For 10 crystals that contain tungsten, the following table gives the volume per atom, maximum zone-centre phonon frequency without LO shift and minimum optical phonon frequency as calculated with PET-OMat-S in UPET 0.3.1.

```
crystal	structure	volume per atom (Å³)	max. phonon at Γ, no LO shift (cm⁻¹)	min. optical phonon at Γ (cm⁻¹)
CdW6PbSe6	P-6	22.207	229.28	32.1
TaNbW2	F-43m	17.065	223.94	151.0
TaRhW2	P4/mmm	16.265	222.38	93.5
HfWC	P3m1	14.135	634.18	119.2
TaWSi3Ge	Amm2	14.614	367.18	127.5
Ni4WMo	C2/m	12.340	269.61	106.3
Ta2W	P-3m1	17.467	154.43	110.8
Ti3Al2W3	R32	15.945	312.24	74.3
AlRu2W	Heusler	14.349	293.47	149.3
Nb5V4W	P4/mmm	16.210	236.16	-32.0
```

No crystal here goes above the volume per atom of CdW6PbSe6, which is 22.207 Å³, or below that of Ni4WMo, which is 12.340 Å³. If you sort the crystals by volume per atom, the maximum zone-centre phonon frequency without LO shift generally falls as you go, if not at every single step. TaWSi3Ge goes against this: its volume per atom is larger than that of Ni4WMo (14.614 Å³ against 12.340 Å³), yet its maximum zone-centre phonon frequency without LO shift is higher (367.18 cm⁻¹ against 269.61 cm⁻¹). CdW6PbSe6 is a further exception. Its volume per atom is larger than that of TaRhW2 (22.207 Å³ against 16.265 Å³), yet its maximum zone-centre phonon frequency without LO shift is higher than that of TaRhW2 (229.28 cm⁻¹ against 222.38 cm⁻¹).

A quick reminder about the phonon frequencies listed here: a negative entry marks an imaginary frequency, and that tells us the structure is not stable in this form.